**Calculated lattice parameter c and formation energy across crystals of space group P4/n**

Below are calculated lattice parameter c and formation energy for 7 crystals of space group P4/n. The calculations used PBE and ran in VASP 6.6.1. Unlike the other values, the mean atomic mass is fixed by the formula alone.

```
crystal,c (Å),mean atomic mass (u),formation energy (eV/atom)
HfV4Bi9,8.62,162,0.230
Mn5NiSb5As4,7.68,83,-0.001
Ta5NiSb9,8.40,137,-0.014
Ti5CoSb9,8.38,93,-0.308
Tb5FeSb9,8.66,130,-0.599
WMoO6,8.15,47,-2.058
SrCaZrTiO6,8.12,36,-3.208
```

In most cases, the crystal with the larger lattice parameter c also has the higher mean atomic mass. Tb5FeSb9 and HfV4Bi9 go against the trend. The lattice parameter c is 8.66 Å for Tb5FeSb9 and 8.62 Å for HfV4Bi9. But the mean atomic mass is 130 u for Tb5FeSb9 and 162 u for HfV4Bi9, so it is lower for Tb5FeSb9.